Comparing elastic constant C33, formation energy and elastic constant C44 across crystals that contain arsenic

For 9 crystals that contain arsenic, the elastic constant C33, formation energy and elastic constant C44 were calculated with PBEsol. The calculations were done in VASP. The table shows the results.

| crystal | structure | C33 (GPa) | formation energy (eV/atom) | C44 (GPa) |
|---|---|---|---|---|
| CuAsN2 | I-42d | 237.0 | 0.348 | 86.09 |
| La2Be3As4 | P-6m2 | 102.4 | -0.543 | 24.91 |
| BaAgAs | P-6m2 | 80.4 | -0.792 | 23.72 |
| BaCa2AsP | P4mm | 41.0 | -1.002 | 3.44 |
| Zn2Ni2SbAs | P4mm | 214.4 | -0.141 | 57.50 |
| Ga2BiAs | P3m1 | 111.4 | -0.049 | 22.36 |
| MgAuAs | P6_3mc | 111.0 | -0.356 | 24.35 |
| Ga3AsN2 | I-4m2 | 158.6 | -0.250 | 76.00 |
| Ga2In3Sb2As3 | R3m | 102.5 | -0.135 | 23.14 |

Among these crystals, the formation energy is highest for CuAsN2, with 0.348 eV/atom. It is lowest for BaCa2AsP, with -1.002 eV/atom. The columns for elastic constant C33 and formation energy show a trend. The formation energy mostly increases as the elastic constant C33 increases.

The trend does not hold for Zn2Ni2SbAs and Ga2BiAs. Zn2Ni2SbAs has an elastic constant C33 of 214.4 GPa, while Ga2BiAs has 111.4 GPa. However, Zn2Ni2SbAs has a formation energy of -0.141 eV/atom, which is lower than the -0.049 eV/atom of Ga2BiAs. The tendency also fails for Ga3AsN2 and Ga2In3Sb2As3. Ga3AsN2 has an elastic constant C33 of 158.6 GPa, while Ga2In3Sb2As3 has 102.5 GPa. So Ga3AsN2 has the higher elastic constant C33. Its formation energy is lower, though, with -0.250 eV/atom against -0.135 eV/atom for Ga2In3Sb2As3.